### Films that contain germanium, calculated surface energy, density of states near the Fermi level and work function

The table lists surface energy, density of states near the Fermi level and work function for 10 films that contain germanium, calculated with LDA in GPAW 26.7.0.

```
crystal,crystal structure,film,surface energy (J/m²),DOS within 0.2 eV of the Fermi level (states/eV per atom),work function (eV)
CaGe(001),Cmcm,7.9 Å,0.93,0.5,3.740
MnPdGe(10-10),P-62m,16.0 Å,1.80,0.4,4.798
TiTaGe2(010),Amm2,4.5 Å,1.91,1.0,3.843
MnCrGe2(110),Heusler,6.2 Å,1.26,0.9,4.757
MoSiGe(100),Pmn2_1,10.1 Å,2.35,0.3,4.834
CaZnBeGe2(100),P4/nmm,4.0 Å,1.07,0.5,4.132
HfGe2(001),Cmcm,7.4 Å,1.46,0.3,4.446
CoGe(100),C2/m,16.9 Å,2.19,0.6,4.811
NiGe(100),Pnma,10.5 Å,2.21,0.4,4.877
HfTiGe2(010),Amm2,3.8 Å,2.00,1.1,4.279
```

The highest surface energy belongs to MoSiGe(100) (2.35 J/m²), the lowest to CaGe(001) (0.93 J/m²). Crystals with a larger work function mostly have a higher surface energy as well. The trend fails for MnCrGe2(110) against TiTaGe2(010). Work function: 4.757 eV and 3.843 eV. Surface energy: 1.26 J/m² and 1.91 J/m². So MnCrGe2(110) has the larger work function, yet its surface energy is lower.